Crystals of space group R-3c that contain oxygen: band gaps

The values below are calculated, not measured. They give the band gaps of 13 crystals of space group R-3c that contain oxygen, from PBE runs in SIESTA. Unlike the other columns, the mean atomic mass follows directly from the formula. Measured band gaps are usually larger than those from PBE.

| crystal | band gap (eV) | mean atomic mass (u) |
|---|---|---|
| Y2O3 | 4.55 | 45.16 |
| ScBO3 | 4.18 | 20.75 |
| LuScO3 | 3.04 | 53.58 |
| InBO3 | 2.51 | 34.73 |
| GaBiO3 | 2.32 | 65.34 |
| Ca4PtO6 | 2.27 | 41.04 |
| GaInO3 | 1.14 | 46.51 |
| Co2O3 | 0.35 | 33.17 |
| ScTiO3 | 0.00 | 28.16 |
| Zr3O | 0.00 | 72.42 |
| ScMnO3 | 0.00 | 29.58 |
| FeCO3 | 0.00 | 23.17 |
| LiOsO3 | 0.00 | 49.03 |

The band gap does not follow the mean atomic mass in any clear way here.